Table of mean nearest-neighbour distance, degree of spin polarisation near the Fermi level and maximum atomic spin moment for crystals of space group I4/mmm

The following table reports calculated mean nearest-neighbour distance, degree of spin polarisation near the Fermi level and maximum atomic spin moment for 8 crystals of space group I4/mmm. The calculations were made with PBE, and Quantum ESPRESSO was used throughout. The column of mean atomic mass is derived from the chemical formulae rather than from the calculations.

| crystal | mean nearest-neighbour distance (Å) | mean atomic mass (u) | degree of spin polarisation (%) | max. spin moment of an atom (μB) |
|---|---|---|---|---|
| Ni3Pt2 | 2.53 | 113.2 | 65.31 | 0.768 |
| CoNi2Cu2 | 2.48 | 60.7 | 73.55 | 1.782 |
| Fe2CoNi | 2.50 | 57.3 | 68.40 | 2.693 |
| Fe2NiO3 | 2.08 | 36.4 | 43.69 | 3.393 |
| SrMnSn2 | 3.00 | 95.0 | 15.94 | 3.484 |
| CaMn2Pb2 | 2.92 | 112.9 | 37.52 | 3.746 |
| SrMnPb2 | 3.10 | 139.2 | 14.46 | 3.828 |
| MnAu2 | 2.78 | 149.6 | 5.72 | 3.919 |

In general, a larger mean nearest-neighbour distance is accompanied by a lower degree of spin polarisation near the Fermi level, though the relation is not strict. An exception is found in Fe2CoNi and Fe2NiO3. The mean nearest-neighbour distance of Fe2CoNi is larger (2.50 Å against 2.08 Å), but its degree of spin polarisation near the Fermi level, at 68.40 %, is higher than that of Fe2NiO3, at 43.69 %.